This table gives calculated effective electron mass and effective hole mass for 12 crystals of three elements. The calculations used PBE+D3 and were run in SIESTA 5.4.2. The calculations start from structures previously relaxed with PBE.

| crystal | structure | electron mass (mₑ) | hole mass (mₑ) |
|---|---|---|---|
| Al3InO6 | R3 | 0.35 | 2.333 |
| LuAl3O6 | R3 | 0.38 | 2.304 |
| SnSiO4 | P-42_1m | 0.26 | 1.628 |
| AlGaO3 | R3c | 0.32 | 1.545 |
| Si3SnO8 | Immm | 0.35 | 1.403 |
| Mg3B2S6 | Pnnm | 0.70 | 1.215 |
| Mg3B2Se6 | Pnnm | 0.63 | 0.991 |
| MgZnO2 | P3m1 | 0.26 | 0.983 |
| Al5InP6 | P31m | 0.34 | 0.405 |
| InB2P3 | R3 | 0.37 | 0.348 |
| Al2AsP | R3m | 0.32 | 0.274 |
| Al3As2P | P3m1 | 0.33 | 0.270 |

The effective electron mass and the effective hole mass of these crystals show no evident connection. At 2.333 mₑ, Al3InO6 has the largest effective hole mass in the table, and Al3As2P, at 0.270 mₑ, has the smallest. A mean effective hole mass of 0.324 mₑ is found for the 4 crystals that contain phosphorus, against 1.550 mₑ for all others in the table.